# Ionisation energy, mean nearest-neighbour distance and electron affinity of films with (100) faces that contain carbon

The ionisation energy, mean nearest-neighbour distance and electron affinity of 8 films with (100) faces that contain carbon were computed at the r2SCAN level with the unnamed code. The table below collects the results.

\begin{tabular}{lrrrrr}
\hline
crystal & crystal structure & film & ionisation energy (eV) & mean nearest-neighbour distance (Å) & electron affinity (eV) \\
\hline
HfSi4C5(100) & I-4 & 14.1 Å & 5.197 & 1.880 & 5.07 \\
Si2Ge3C(100) & Imm2 & 3.6 Å & 5.208 & 1.994 & 4.20 \\
GeSn2C(100) & Pmn2\_1 & 7.8 Å & 4.582 & 2.270 & 4.13 \\
Si2GeSnC2(100) & I-4m2 & 3.5 Å & 4.080 & 1.954 & 3.60 \\
SiC(100) & C2/m & 10.0 Å & 4.338 & 1.723 & 3.38 \\
SrB2C2(100) & I4/mcm & 10.8 Å & 4.562 & 1.742 & 3.14 \\
CO2(100) & P4\_12\_12 & 8.0 Å & 8.662 & 1.300 & 3.10 \\
CsCSN(100) & Pnma & 8.2 Å & 5.684 & 1.793 & 0.93 \\
\hline
\end{tabular}

GeSn2C(100) had the largest mean nearest-neighbour distance in the table (2.270 Å), and CO2(100) had the smallest mean nearest-neighbour distance (1.300 Å). A larger electron affinity generally went together with a larger mean nearest-neighbour distance. HfSi4C5(100) was an exception when compared with GeSn2C(100). Its electron affinity was larger, 5.07 eV against 4.13 eV, and yet its mean nearest-neighbour distance was smaller, 1.880 Å against 2.270 Å. SiC(100) and CsCSN(100) formed a further exception: SiC(100) had the larger electron affinity of the two (3.38 eV against 0.93 eV), yet its mean nearest-neighbour distance of 1.723 Å was smaller than the 1.793 Å of CsCSN(100). A similar electron affinity did not mean a similar mean nearest-neighbour distance: SrB2C2(100) and CO2(100) had 3.14 eV and 3.10 eV, yet 1.742 Å and 1.300 Å.